Data on crystals that contain lanthanum: minimum direct gaps

Calculations with BLYP in SIESTA gave the minimum direct gaps listed here for 14 crystals that contain lanthanum. Structures used here come from an earlier relaxation with PBEsol. No calculation is needed for the mean atomic mass, which follows from the formula.

```
crystal,structure,minimum direct gap (eV),mean atomic mass (u)
KLaTi2O6,Amm2,2.1,36.97
Li3La2YO6,C2/m,3.6,40.30
La2ScAlO6,R-3,4.4,44.58
La2ScAlO6,I4/m,3.7,44.58
KLaZr2O6,Amm2,3.5,45.64
KLaSn2O6,P4/mmm,1.8,51.14
LaScAlBiO6,R3,2.7,51.58
La2YCu3O6,C2/m,2.7,54.45
LaScTa2O8,Cm,3.8,56.15
La2AlBiO6,I4/m,2.6,60.98
KLaHf2O6,Amm2,3.8,63.10
LaTaO4,P-4m2,2.5,63.98
La2YAg3O6,C2/m,3.3,65.53
La2YAu3O6,C2/m,2.8,87.80
```

The largest minimum direct gap in the table belongs to La2ScAlO6 (R-3), at 4.4 eV, and the smallest to KLaSn2O6, at 1.8 eV. Here the minimum direct gap shows no consistent relation to the mean atomic mass.